We calculated the minimum optical phonon frequency, minimum direct gap and electronic permittivity of 12 crystals of three elements with r2SCAN+D3(BJ) in the unnamed code, and the results are listed below.

| crystal | structure | min. optical phonon at Γ (cm⁻¹) | minimum direct gap (eV) | electronic relative permittivity |
|---|---|---|---|---|
| KNbO3 | P4mm | -117.92 | 2.906 | 5.14 |
| HfSiSe4 | I4_1/amd | -41.81 | 1.342 | 9.64 |
| SrTiO3 | R3c | 22.98 | 2.452 | 5.54 |
| LaGaO3 | R-3c | 37.48 | 4.700 | 4.64 |
| AlAgO2 | P6_3/mmc | 45.07 | 3.051 | 5.32 |
| KLiSe | P4/nmm | 94.25 | 3.377 | 3.73 |
| HfCdO3 | R-3 | 107.88 | 3.769 | 4.29 |
| LaScO3 | P-6m2 | 109.33 | 2.402 | 3.68 |
| MgGeP2 | I-42d | 112.57 | 1.690 | 8.34 |
| ThGeO4 | I4_1/a | 112.70 | 4.927 | 4.11 |
| TiZnF6 | R-3 | 119.76 | 4.617 | 2.60 |
| InAlN2 | P-4m2 | 210.29 | 1.579 | 5.62 |

Looking down the electronic permittivity column, the largest value belongs to HfSiSe4 (9.64) and the smallest to TiZnF6 (2.60). If you sort the crystals by minimum direct gap, the electronic permittivity generally falls as you go, if not at every single step. LaGaO3 goes against this: its minimum direct gap is larger than that of LaScO3 (4.700 eV against 2.402 eV), yet its electronic permittivity is higher (4.64 against 3.68). Comparing ThGeO4 with TiZnF6 gives a further exception. Although ThGeO4 has the larger minimum direct gap of the two (4.927 eV versus 4.617 eV), its electronic permittivity is higher: 4.11 for ThGeO4 and 2.60 for TiZnF6. A quick reminder about the phonon frequencies listed here: a negative entry marks an imaginary frequency, and that tells us the structure is not stable in this form.